## Calculated volume per atom, net spin moment per atom and density of crystals of space group P4/mmm

This table holds calculated volume per atom, net spin moment per atom and density for 7 crystals of space group P4/mmm. The method was PW91, run in SIESTA 5.4.2. The mean atomic mass is not a calculated result. It follows from the formula.

| crystal | volume per atom (Å³) | net moment per atom (μB) | density (g/cm³) | mean atomic mass (u) |
|---|---|---|---|---|
| CoCu9Pt2 | 12.49 | 0.128 | 11.31 | 85.1 |
| MnFeRh2 | 13.80 | 0.000 | 9.52 | 79.2 |
| FeNi | 11.31 | 1.668 | 8.41 | 57.3 |
| FeCu | 11.97 | 1.378 | 8.28 | 59.7 |
| Al5CoW2 | 14.74 | 0.213 | 7.91 | 70.2 |
| Sr2NbRuO6 | 13.00 | 0.119 | 5.94 | 46.5 |
| Sr2MnFeO6 | 11.49 | 0.700 | 5.52 | 38.2 |

In volume per atom, Al5CoW2 leads the table with 14.74 Å³. FeNi comes last with 11.31 Å³. In most pairs of crystals, the one with the larger net spin moment per atom has the smaller volume per atom.

Check Al5CoW2 and Sr2NbRuO6 for yourself. Al5CoW2 has the larger net spin moment per atom (0.213 μB, against 0.119 μB for Sr2NbRuO6), yet its volume per atom (14.74 Å³) is larger than that of Sr2NbRuO6 (13.00 Å³). The crystals that contain iron number 4. They have a mean volume per atom of 12.14 Å³. For the rest it is 13.41 Å³.